Calculated Grüneisen parameter, lattice parameter b and mean nearest-neighbour distance in crystals of space group Cm that contain phosphorus

The table lists Grüneisen parameter, lattice parameter b and mean nearest-neighbour distance for 11 crystals of space group Cm that contain phosphorus. All values were calculated with PBEsol in VASP.

| crystal | Grüneisen parameter at 300 K | b (Å) | mean nearest-neighbour distance (Å) |
|---|---|---|---|
| In3SbAsP | 0.532 | 4.354 | 2.611 |
| Al2GaSb2P | 0.495 | 4.181 | 2.467 |
| Al3SbAsP | 0.433 | 4.079 | 2.437 |
| Ga3SbAsP | 0.686 | 4.056 | 2.421 |
| Al2GaAs2P | 0.522 | 3.963 | 2.396 |
| B3SbAsP | 0.759 | 3.415 | 2.023 |
| Al2GaPN2 | 0.715 | 3.356 | 1.983 |
| Nb2As3P | 1.270 | 3.338 | 2.534 |
| NbAsP | 1.247 | 3.307 | 2.513 |
| Nb2AsP3 | 1.201 | 3.264 | 2.492 |
| B4P3N | 1.103 | 3.042 | 1.780 |

The table shows a tendency. As the lattice parameter b grows, the Grüneisen parameter mostly falls. Compare Nb2As3P with B4P3N. The lattice parameter b of Nb2As3P is larger: 3.338 Å against 3.042 Å. The Grüneisen parameter of Nb2As3P is larger: 1.270 against 1.103. The 3 crystals that contain niobium have a mean Grüneisen parameter of 1.239. For the others the mean is 0.656. In the series B3SbAsP 0.759, Al3SbAsP 0.433, Ga3SbAsP 0.686, In3SbAsP 0.532, one element moves down a group. The Grüneisen parameter follows no steady direction.